### Table of transverse speed of sound, c-axis lattice thermal conductivity at 300 K, mean nearest-neighbour distance and minimum direct gap for crystals of space group R-3c

The table lists transverse speed of sound, c-axis lattice thermal conductivity at 300 K, mean nearest-neighbour distance and minimum direct gap for 6 crystals of space group R-3c, all calculated with PBEsol in Quantum ESPRESSO.

```
crystal  transverse speed of sound (km/s)  c-axis lattice thermal conductivity at 300 K (W/(m K))  mean nearest-neighbour distance (Å)  minimum direct gap (eV)
MgCO3                               4.688                                                   15.32                                1.453                    5.641
ZnCO3                               3.502                                                    5.04                                1.453                    4.607
CaSiO3                              3.511                                                    4.79                                1.735                    3.768
MgSiO3                              4.285                                                    3.91                                1.690                    3.809
CaCO3                               3.440                                                    2.98                                1.503                    5.136
CaGeO3                              2.993                                                    2.24                                1.834                    2.898
```

The highest transverse speed of sound in the table belongs to MgCO3 (4.688 km/s), the lowest transverse speed of sound to CaGeO3 (2.993 km/s). On the whole, transverse speed of sound and c-axis lattice thermal conductivity at 300 K rise together. Where the transverse speed of sound is higher, the c-axis lattice thermal conductivity at 300 K is mostly higher too. Compared with ZnCO3, MgSiO3 has a higher transverse speed of sound, 4.285 km/s against 3.502 km/s, and nevertheless a lower c-axis lattice thermal conductivity at 300 K, 3.91 W/(m K) against 5.04 W/(m K). Down one group of the periodic table: CaCO3 3.440 km/s, CaSiO3 3.511 km/s, CaGeO3 2.993 km/s. The transverse speed of sound neither rises nor falls all the way.